Crystals of space group P3m1 that contain carbon: lattice parameter a, density and minimum direct gap

VASP 6.6.1 calculations with PBE give the lattice parameter a, density and minimum direct gap listed here for 8 crystals of space group P3m1 that contain carbon. Mean atomic masses come from the formulas, not from the calculations.

| crystal | mean atomic mass (u) | a (Å) | density (g/cm³) | minimum direct gap (eV) |
|---|---|---|---|---|
| Si5PbC6 | 34.97 | 3.197 | 5.0 | 0.9 |
| Sc2CS | 33.50 | 3.808 | 2.8 | 1.3 |
| Al2CS | 24.51 | 3.453 | 2.6 | 2.2 |
| SiGePb2C4 | 70.39 | 3.456 | 7.9 | 0.3 |
| Si3Pb2C5 | 55.87 | 3.350 | 6.8 | 0.2 |
| SnC | 65.36 | 3.595 | 6.6 | 0.7 |
| HfTiSi2C4 | 41.32 | 3.251 | 5.5 | 1.1 |
| VGaC2 | 36.17 | 3.286 | 4.9 | 1.2 |

Lattice parameter a ranges from 3.197 Å for Si5PbC6 to 3.808 Å for Sc2CS. Sorting by the mean atomic mass leaves the lattice parameter a without a clear pattern.